Crystals of three elements: band gaps

This section reports the band gaps of 14 crystals of three elements. The values were computed at the HSE03 level using VASP. Each crystal structure had first been relaxed using PBE. Mean atomic masses are taken from the formula of each crystal.

```
crystal            band gap (eV)  mean atomic mass (u)
ScAlO3 (R3c)                 6.3                 23.99
LaScO3 (P3m1)                4.8                 46.37
ZrTiO4 (I4_1/amd)            4.7                 33.85
BaTiO3 (P4mm)                3.0                 46.64
Na4SeS (Amm2)                2.1                 33.83
NaLiS2 (P-6m2)               2.0                 23.51
Al5As3P2 (R3m)               1.9                 42.16
Hf4SeS7 (R3m)                1.1                 84.78
Ge2TeS (Cm)                  0.8                 76.23
AlIn3N4 (R3m)                0.8                 53.43
In3AsP2 (I-4m2)              0.7                 80.22
AlIn2Sb3 (I-4m2)             0.5                103.65
ReTeS (F-43m)                0.4                115.29
Ga3InAs4 (Cm)                0.3                 77.96
```

The band gap ranges from 0.3 eV for Ga3InAs4 to 6.3 eV for ScAlO3. Where the band gap is larger, the mean atomic mass is mostly lower. LaScO3 and NaLiS2 run against this tendency. LaScO3 has the larger band gap (4.8 eV against 2.0 eV), yet its mean atomic mass is higher (46.37 u against 23.51 u). A mean band gap of 4.7 eV is found for the 4 crystals that contain oxygen. The rest of the table gives a mean of 1.1 eV.